## Calculated formation energy and volume per atom of crystals of space group Pmm2 that contain molybdenum

I calculated the formation energy and volume per atom of 13 crystals of space group Pmm2 that contain molybdenum with MACE-MPA-0 in MACE 0.3.16 and list the results in the table below.

```
crystal     formation energy (eV/atom)  volume per atom (Å³)
ZrMoS2                         −0.9196                  16.0
NiAg2PtMo4                      0.2306                  15.4
Pt2WMo                         −0.2869                  15.3
AlPt2Mo                        −0.5585                  15.0
NiAgMo2                         0.3268                  15.0
Mo2AsP                         −0.4355                  15.0
TaNbMo2P4                      −0.7839                  14.8
TiAl4Co2Mo                     −0.2518                  14.1
ZrCu6Mo                         0.0715                  13.7
TaCo8NiMo2                     −0.0880                  11.8
ZrHf2MoN4                      −1.4309                  11.6
Ta2WMoC4                       −0.1967                  10.8
WMoN2                          −0.3290                   9.9
```

I find the largest volume per atom for ZrMoS2 and the smallest for WMoN2, at 16.0 Å³ and 9.9 Å³ respectively. I find no clear relation between the volume per atom and the formation energy in this set. I find a similar volume per atom for NiAgMo2 and TaNbMo2P4, 15.0 Å³ against 14.8 Å³, while the formation energy separates them clearly, 0.3268 eV/atom against −0.7839 eV/atom. The 3 crystals that contain tungsten have a mean volume per atom of 12.0 Å³, against 14.2 Å³ for the rest.